**Lattice parameter a and density of crystals with the rutile structure, calculated**

The table gives lattice parameter a and density of 10 crystals with the rutile structure. These are calculated values, obtained with AM05 in VASP. Mean atomic mass is included for reference. It is derived from the formula alone.

```
crystal  a (Å)  density (g/cm³)  mean atomic mass (u)
WO2       4.96            10.91                  71.9
TiSe2     6.17             5.18                  68.6
CoGe2     5.65             6.96                  68.1
SnO2      4.78             6.81                  50.2
RuO2      4.47             7.17                  44.4
NbO2      4.97             5.79                  41.6
GeO2      4.46             6.02                  34.9
VO2       4.55             4.73                  27.6
TiO2      4.61             4.25                  26.6
SiO2      4.20             4.23                  20.0
```

The lattice parameter a ranges from 4.20 Å for SiO2 to 6.17 Å for TiSe2. In most cases, a larger lattice parameter a goes with a higher mean atomic mass.

An exception: CoGe2 has a larger lattice parameter a than WO2 (5.65 Å, 4.96 Å), but a lower mean atomic mass (68.1 u, 71.9 u). The same kind of exception occurs for NbO2 and SnO2. NbO2 has the larger lattice parameter a, 4.97 Å compared with 4.78 Å. Its mean atomic mass, however, is lower, 41.6 u compared with 50.2 u. A similar lattice parameter a does not mean a similar mean atomic mass. WO2 and NbO2 show 4.96 Å and 4.97 Å, but 71.9 u and 41.6 u.